# Calculated defect formation energy and gap between filled and empty levels of point defects in crystals that contain tellurium

For 6 point defects in crystals that contain tellurium, the defect formation energy and gap between filled and empty levels were computed with r2SCAN using VASP 6.6.1, and the results are collected in the following table.

```
crystal      crystal structure                                             defect  defect formation energy (eV)  gap between filled and empty levels (eV)
Cd5Te2SeS2                 R3m  Se-on-Te antisite (site 1 of 2), cell of 30 atoms                        −0.533                                      0.41
Ga2Ag2Te3S                  C2   S-on-Te antisite (site 1 of 2), cell of 32 atoms                        −0.305                                      0.86
ZnCdTe2                     Cm         Zn vacancy (site 1 of 2), cell of 31 atoms                         2.724                                      0.00
GaSb3Te2Se4                  –  Sb vacancy (site 2 of 3), sheet, cell of 19 atoms                         1.081                                      0.00
GeSn2Te2Se                P3m1        Sn vacancy (next to 6 Te), cell of 23 atoms                         0.663                                      0.00
Bi4Sb2Te9                    –         Bi-on-Sb antisite, sheet, cell of 30 atoms                        −0.342                                      1.05
```

In general, the defect formation energy is lower where the gap between filled and empty levels is larger. Compare the S-on-Te antisite in Ga2Ag2Te3S and the Se-on-Te antisite in Cd5Te2SeS2: the gap between filled and empty levels is larger for the S-on-Te antisite in Ga2Ag2Te3S (0.86 eV against 0.41 eV), whereas the defect formation energy of the S-on-Te antisite in Ga2Ag2Te3S is higher (−0.305 eV against −0.533 eV). This does not follow the tendency. A mean gap between filled and empty levels of 0.14 eV is obtained for the 3 crystals that contain selenium, compared with 0.64 eV for the others.

Only neutral defects are treated, and atoms added or removed are exchanged with the pure elements.